**Band gaps in crystals that contain sodium, calculated values**

For 8 crystals that contain sodium, the table gives the band gaps as calculated with rVV10 using the unnamed plane-wave code. Mean atomic masses come from the chemical formulas, not from the calculations.

```
crystal,band gap (eV),mean atomic mass (u)
NaCNO (Cm),4.25,16.3
Na2C2SN2O (Pm),3.49,18.3
Na2TeO3 (Pma2),2.37,36.9
Na2ReCl6 (R-3),0.95,49.4
NaCa2OsO6 (Fm-3m),0.00,38.9
NaSbTeS (Pmm2),0.00,76.1
NaHgB2C2 (P-3m1),0.00,44.9
NaInS (Pma2),0.00,56.6
```

For the 4 crystals that contain oxygen, the mean band gap comes to 2.53 eV. For the others it comes to 0.24 eV. In most cases, a crystal with a higher mean atomic mass has a smaller band gap. Na2ReCl6 has a higher mean atomic mass than NaCa2OsO6 (49.4 u against 38.9 u). Its band gap, at 0.95 eV, is nevertheless larger than the 0.00 eV of NaCa2OsO6.